Exercise: maximum atomic spin moments across crystals of space group Pmm2

The table below lists the calculated maximum atomic spin moments of 10 crystals of space group Pmm2, obtained with LDA in FLEUR. Structural relaxation was not part of these runs: it had been done before with PBE. Unlike the other columns, the mean atomic mass comes from the chemical formula, not from the calculations.

| crystal | max. spin moment of an atom (μB) | mean atomic mass (u) |
|---|---|---|
| Mn4TeSe3 | 3.9 | 73.03 |
| Fe2CoNi2Pt3 | 3.0 | 109.16 |
| FeNi2Pt | 2.9 | 92.08 |
| FeCoPd2 | 2.9 | 81.90 |
| FeNi2Rh | 2.8 | 69.04 |
| MnFeCo2Ni4 | 2.7 | 57.93 |
| FeCo3 | 2.2 | 58.16 |
| Co2Ni2PdPt3 | 1.9 | 115.86 |
| Co5Rh | 1.8 | 66.26 |
| CoAg2Au | 1.8 | 117.91 |

Averaged over the 7 crystals that contain cobalt, the maximum atomic spin moment comes to 2.3 μB, compared with 3.2 μB for the rest. No clear connection between maximum atomic spin moment and mean atomic mass can be read from these values.